# Films with (11-20) faces, calculated electron affinity, minimum direct gap and ionisation energy

The table below lists the electron affinity, minimum direct gap and ionisation energy of 16 films with (11-20) faces, as calculated with LDA in VASP. Prior to these calculations, all structures were relaxed with r2SCAN.

\begin{tabular}{lrrrrr}
\hline
crystal & crystal structure & film & electron affinity (eV) & minimum direct gap (eV) & ionisation energy (eV) \\
\hline
SrZn2N2(11-20) & P-3m1 & 3.6 Å & 3.0 & 0.455 & 3.46 \\
MgBe2As2(11-20) & P-3m1 & 15.1 Å & 4.1 & 0.576 & 4.65 \\
GaInAs2(11-20) & R3m & 6.2 Å & 4.9 & 0.669 & 5.21 \\
KBiS2(11-20) & R-3m & 6.1 Å & 3.7 & 0.775 & 4.49 \\
Al2SbP(11-20) & P3m1 & 14.3 Å & 4.3 & 0.913 & 4.92 \\
SiGe3(11-20) & R3m & 7.9 Å, H-capped & 3.5 & 1.110 & 4.60 \\
Si2Ge(11-20) & P3m1 & 7.8 Å, H-capped & 3.6 & 1.129 & 4.73 \\
Hg2TeS(11-20) & R3m & 4.4 Å & 4.3 & 1.206 & 5.51 \\
ZnHgSe2(11-20) & P3m1 & 6.2 Å & 4.5 & 1.401 & 5.95 \\
Al2GaIn2P5(11-20) & R3m & 8.0 Å & 4.3 & 1.599 & 5.66 \\
Zn2CdSe3(11-20) & P3m1 & 6.1 Å & 4.3 & 1.611 & 5.90 \\
Zn2TeS(11-20) & R3m & 8.1 Å & 4.0 & 1.730 & 5.69 \\
MgZnTe2(11-20) & R3m & 6.6 Å & 3.8 & 1.959 & 5.65 \\
Mg4Se3S(11-20) & P-6m2 & 4.5 Å & 3.6 & 2.484 & 6.08 \\
Li2S(11-20) & P6\_3/mmc & 9.7 Å & 2.1 & 3.111 & 5.24 \\
Al3GaO6(11-20) & R-3 & 9.8 Å & 4.7 & 3.378 & 8.04 \\
\hline
\end{tabular}

- In this set, the minimum direct gap is largest for Al3GaO6(11-20) and smallest for SrZn2N2(11-20), with values of 3.378 eV and 0.455 eV.
- As a rule, the crystals with the higher ionisation energy are also those with the larger minimum direct gap.
- ZnHgSe2(11-20) and Li2S(11-20) run against this tendency. Although ZnHgSe2(11-20) has the higher ionisation energy (5.95 eV, compared with 5.24 eV for Li2S(11-20)), its minimum direct gap of 1.401 eV is smaller than the 3.111 eV of Li2S(11-20).
- GaInAs2(11-20) and SiGe3(11-20) constitute a further counterexample. The higher ionisation energy is obtained for GaInAs2(11-20), at 5.21 eV compared with 4.60 eV for SiGe3(11-20). Nevertheless, the minimum direct gap of GaInAs2(11-20) (0.669 eV) is smaller than the 1.110 eV calculated for SiGe3(11-20).
- GaInAs2(11-20) (ionisation energy 5.21 eV, minimum direct gap 0.669 eV) and Li2S(11-20) (ionisation energy 5.24 eV, minimum direct gap 3.111 eV) agree closely in the first property but not in the second.